### Lattice parameter a and band gap of crystals with the rutile structure

Here we list lattice parameter a and band gap for 6 crystals with the rutile structure. The calculations used revTPSS and were run in VASP 6.6.1.

```
crystal,a (Å),band gap (eV)
RuSe2,5.602,0.0
HfO2,4.837,4.0
WO2,5.005,0.0
SiO2,4.203,5.5
ZrO2,4.884,3.7
TiO2,4.630,1.9
```

As a rule of thumb, a larger band gap comes with a smaller lattice parameter a in this table. Some crystals do not follow it. One exception is HfO2. It has a larger band gap than TiO2 (4.0 eV against 1.9 eV), but its lattice parameter a is larger (4.837 Å against 4.630 Å). Series with one element going down a group: TiO2 4.630 Å, ZrO2 4.884 Å, HfO2 4.837 Å. The lattice parameter a neither rises nor falls all the way. Among these crystals, the lattice parameter a of RuSe2 is largest, at 5.602 Å. The lattice parameter a of SiO2 is smallest, at 4.203 Å.